## Table of mean nearest-neighbour distance, shear modulus and bulk modulus: crystals that contain platinum

Using LAMMPS at the EAM level, I obtained the mean nearest-neighbour distance, shear modulus and bulk modulus of 12 crystals that contain platinum, as listed below. I obtained the mean atomic mass from the formula of each crystal, not from the calculations.

```
crystal      structure  mean nearest-neighbour distance (Å)  mean atomic mass (u)  shear modulus (GPa)  bulk modulus (GPa)
TiAu7Pt           Imm2                               2.8559                180.19                   26               153.9
AuPt         CsCl type                               2.8091                196.03                   33               225.8
Pd2Pt3            R-3m                               2.7456                159.62                   64               269.5
NiAu2Pd2Pt3       Fmm2                               2.7201                156.34                   50               216.5
NiPt2W          P4/mmm                               2.6776                158.17                   46               221.5
FeNi2Pt3          P2/m                               2.5903                126.41                   55               212.4
Ta8Ni3Pt        I4_122                               2.5743                151.56                   52               167.4
CoNi2PdPt           Pc                               2.5518                 95.56                   58               190.3
Co4NiCu2Pt        P2/m                               2.5112                 77.07                   59               170.4
FeCoNiPt          Imm2                               2.5035                 92.14                   50               179.1
Fe2Co3Ni2Pt       Fmm2                               2.4856                 75.12                   52               187.5
Fe3Ni2Pt          P3m1                               2.4370                 80.00                   64               192.2
```

Crystals with a higher mean atomic mass mostly have a larger mean nearest-neighbour distance as well. I note an exception in AuPt and TiAu7Pt: AuPt has the higher mean atomic mass (196.03 u, against 180.19 u for TiAu7Pt), while its mean nearest-neighbour distance of 2.8091 Å is smaller than the 2.8559 Å of TiAu7Pt. I find the largest mean nearest-neighbour distance for TiAu7Pt (2.8559 Å) and the smallest for Fe3Ni2Pt (2.4370 Å).

Whether all of these crystals can be made is not something these calculations show, and some exist only on paper.